The elastic constant C13, density, elastic constant C33 and Young's modulus of 9 crystals that contain carbon were obtained from PET-OMAD-S calculations run in UPET 0.3.1, and the results are tabulated here. Not all of the crystals here are known to be makeable. Calculations of this kind did not decide this, and some exist only on paper.

```json
[
  {"crystal": "Ta4VWC6", "structure": "P3m1", "C13 (GPa)": 234.8, "density (g/cm³)": 13.620, "C33 (GPa)": 456.54, "Young's modulus (GPa)": 410},
  {"crystal": "ZrWC", "structure": "P3m1", "C13 (GPa)": 138.5, "density (g/cm³)": 11.307, "C33 (GPa)": 375.02, "Young's modulus (GPa)": 204},
  {"crystal": "ZrHf4C5", "structure": "R-3m", "C13 (GPa)": 137.9, "density (g/cm³)": 11.641, "C33 (GPa)": 396.23, "Young's modulus (GPa)": 382},
  {"crystal": "Ti2MoCN2", "structure": "I4/mmm", "C13 (GPa)": 102.7, "density (g/cm³)": 6.646, "C33 (GPa)": 501.33, "Young's modulus (GPa)": 389},
  {"crystal": "HfNbAlC", "structure": "P-3m1", "C13 (GPa)": 90.6, "density (g/cm³)": 8.425, "C33 (GPa)": 251.80, "Young's modulus (GPa)": 234},
  {"crystal": "CdCO3", "structure": "R-3c", "C13 (GPa)": 75.8, "density (g/cm³)": 5.008, "C33 (GPa)": 98.82, "Young's modulus (GPa)": 96},
  {"crystal": "CdCN2", "structure": "I-42d", "C13 (GPa)": 63.6, "density (g/cm³)": 3.822, "C33 (GPa)": 149.89, "Young's modulus (GPa)": 31},
  {"crystal": "Zr4P4C", "structure": "I4/mmm", "C13 (GPa)": 61.5, "density (g/cm³)": 3.918, "C33 (GPa)": 103.25, "Young's modulus (GPa)": 48},
  {"crystal": "YB2C2", "structure": "P4/mbm", "C13 (GPa)": 49.2, "density (g/cm³)": 4.487, "C33 (GPa)": 228.33, "Young's modulus (GPa)": 321}
]
```

Where the density was higher, the elastic constant C13 was usually higher too. The tendency did not hold for YB2C2 and CdCN2. YB2C2 had a density of 4.487 g/cm³ and an elastic constant C13 of 49.2 GPa, while CdCN2 had 3.822 g/cm³ and 63.6 GPa, so the higher density came with the lower elastic constant C13. No crystal in the table had a density above that of Ta4VWC6, which was 13.620 g/cm³, or below that of CdCN2, which was 3.822 g/cm³.